### Results on change in volume per atom, maximum gap near the Fermi level and distance to the site's neighbours for point defects in crystals that contain zinc

The table below lists change in volume per atom, maximum gap near the Fermi level and distance to the site's neighbours for 8 point defects in crystals that contain zinc, all calculated at the r2SCAN level with GPAW 26.7.0.

| crystal | crystal structure | defect | change in volume (%) | max. gap near the Fermi level (eV) | mean distance to neighbours (Å) |
|---|---|---|---|---|---|
| Zn4Se3S | Cm | 16.7% As | −0.295 | 1.7 | 2.4051 |
| ZnO | wurtzite | 5.56% Al | 0.032 | 1.3 | 1.7991 |
| MgZn2CdO4 | Pm | 25% N | 0.438 | 0.6 | 2.0501 |
| Zn3Se2S | P3m1 | As-doped, cell of 24 atoms | 1.067 | 1.9 | 2.3982 |
| ZnCdSe2 | P3m1 | Al-doped, cell of 32 atoms | 1.573 | 1.1 | 2.4718 |
| Zn6Te5Se | P31m | 16.7% In | 6.211 | 1.1 | 2.9061 |
| Zn5HgSe6 | Pm | 16.7% Cl | 7.309 | 0.4 | 2.8632 |
| CdZnS2 | P3m1 | 25% I | 16.375 | 1.3 | 2.9340 |

At 16.375 %, the change in volume per atom of CdZnS2 with 25% I is the largest in the set, while Zn4Se3S with 16.7% As comes lowest with −0.295 %. Where the distance to the site's neighbours is larger, the change in volume per atom is usually larger too. The trend does not hold for Zn4Se3S with 16.7% As and MgZn2CdO4 with 25% N. Although Zn4Se3S with 16.7% As has the larger distance to the site's neighbours (2.4051 Å against 2.0501 Å), its change in volume per atom is smaller: −0.295 % against 0.438 %. The distance to the site's neighbours of Zn6Te5Se with 16.7% In (2.9061 Å) is close to that of CdZnS2 with 25% I (2.9340 Å), but the change in volume per atom is not: 6.211 % compared with 16.375 %.